Computed mean nearest-neighbour distance, density and formation energy of crystals that contain silicon

Listed here are 11 crystals that contain silicon together with their mean nearest-neighbour distance, density and formation energy. The calculations used PBEsol as implemented in VASP. Mean atomic masses come straight from the formulas, not from the calculations.

| crystal | structure | mean nearest-neighbour distance (Å) | density (g/cm³) | mean atomic mass (u) | formation energy (eV/atom) |
|---|---|---|---|---|---|
| SiO2 | Pnma | 1.65 | 2.679 | 20.0 | -2.754 |
| ZrTi2Si3O12 | P1 | 1.68 | 2.610 | 25.7 | -2.986 |
| HfSi2GeO8 | P1 | 1.79 | 6.036 | 36.3 | -2.701 |
| BeAg2SiO4 | Pc | 1.81 | 5.937 | 39.6 | -1.788 |
| SiGeSnC3 | Cm | 1.95 | 5.582 | 42.6 | 0.388 |
| Si8PbC | R3m | 2.25 | 3.784 | 44.4 | 0.365 |
| HfMoSiN | R3m | 2.27 | 9.585 | 79.1 | -0.687 |
| Ni7Si2Ge2 | P3m1 | 2.31 | 7.947 | 55.7 | -0.412 |
| NiPtSi | Amm2 | 2.33 | 12.140 | 94.0 | -0.641 |
| NiPd2PtSi4 | P4mm | 2.40 | 8.929 | 72.4 | -0.582 |
| TiVSi2 | Cmmm | 2.50 | 4.810 | 38.7 | -0.490 |

As a rule, the entries with a higher density are also those with a higher mean atomic mass. HfSi2GeO8 and Si8PbC go against this: HfSi2GeO8 has the higher density of the two (6.036 g/cm³ against 3.784 g/cm³), yet its mean atomic mass is lower, 36.3 u against 44.4 u. Volume per atom explains the result. For Si8PbC it is 19.48 Å³, for HfSi2GeO8 only 9.98 Å³, and the difference is large enough that Si8PbC is less dense despite its heavier atoms. The mean density is 9.672 g/cm³ among the 3 crystals that contain nickel and 5.128 g/cm³ among the others. Of all entries, NiPtSi has the highest density (12.140 g/cm³) and ZrTi2Si3O12 the lowest (2.610 g/cm³).